In this example, GPAW and PBE were used to calculate the maximum gap near the Fermi level and distance to the site's neighbours for 6 strontium-doped crystals, and the results are collected in the table below.

| crystal | crystal structure | defect | max. gap near the Fermi level (eV) | mean distance to neighbours (Å) |
|---|---|---|---|---|
| CsRbCl2 | P4/mmm | Sr-doped, +2% biaxial strain in the (001) plane, cell of 32 atoms | 4.5 | 3.236 |
| KZnP | P6_3/mmc | Sr-doped, −1% biaxial strain in the (0001) plane, cell of 24 atoms | 0.8 | 3.390 |
| CsMnI3 | P6_3/mmc | Sr-doped, cell of 30 atoms | 1.8 | 4.084 |
| RbCdF3 | cubic perovskite | Sr-doped, cell of 40 atoms | 3.0 | 2.907 |
| NaLiC2 | C2 | Sr-doped, cell of 24 atoms | 2.8 | 3.024 |
| CsKF2 | P4/mmm | Sr-doped, cell of 32 atoms | 4.8 | 2.484 |

Among these crystals, Sr-doped CsMnI3 has the largest distance to the site's neighbours (4.084 Å). The smallest value, 2.484 Å, is found for Sr-doped CsKF2. As a general pattern, the distance to the site's neighbours tends to be smaller where the maximum gap near the Fermi level is larger. Some crystals may not follow it. Not every pair follows it. Compare Sr-doped CsRbCl2 and Sr-doped RbCdF3: the maximum gap near the Fermi level of Sr-doped CsRbCl2 is 4.5 eV, that of Sr-doped RbCdF3 is 3.0 eV, but for the distance to the site's neighbours we find 3.236 Å for Sr-doped CsRbCl2 and 2.907 Å for Sr-doped RbCdF3, so the distance to the site's neighbours of Sr-doped CsRbCl2 is larger.